# Comparison of copper vacancies by maximum shift of a host atom and outward shift of the neighbours

The 9 copper vacancies in the table were treated with PET-OMat-S in UPET, and their maximum shift of a host atom and outward shift of the neighbours are given as calculated.

```
crystal,crystal structure,defect,max. shift of a host atom (Å),mean outward shift of neighbours (Å)
MgCu,P4mm,"Cu vacancy (14-fold site), cell of 23 atoms",0.1,-0.04
ZnCu6Ge,P-6m2,"Cu vacancy (site 2 of 2), cell of 23 atoms",0.1,-0.03
Cu3Pt,Cu3Au type,"Cu vacancy, cell of 31 atoms",0.0,-0.03
Cu,hcp,"Cu vacancy, cell of 35 atoms",0.0,-0.03
CuPt,R-3m,"Cu vacancy, cell of 31 atoms",0.0,-0.02
LiCu3,I4/mmm,"Cu vacancy (site 2 of 2), cell of 31 atoms",0.1,-0.02
Al3Cu,P-3m1,"Cu vacancy, cell of 35 atoms",0.1,-0.01
LuCu5,I-4m2,"Cu vacancy (16-fold site), −2% biaxial strain in the (001) plane, cell of 23 atoms",0.0,0.01
CaCuF4,I4/mcm,"Cu vacancy, cell of 23 atoms",0.7,0.22
```

At the top of the outward shift of the neighbours scale stands the Cu vacancy in CaCuF4 with 0.22 Å, at the bottom the Cu vacancy in MgCu with −0.04 Å. The maximum shift of a host atom and the outward shift of the neighbours show no clear relation in this table.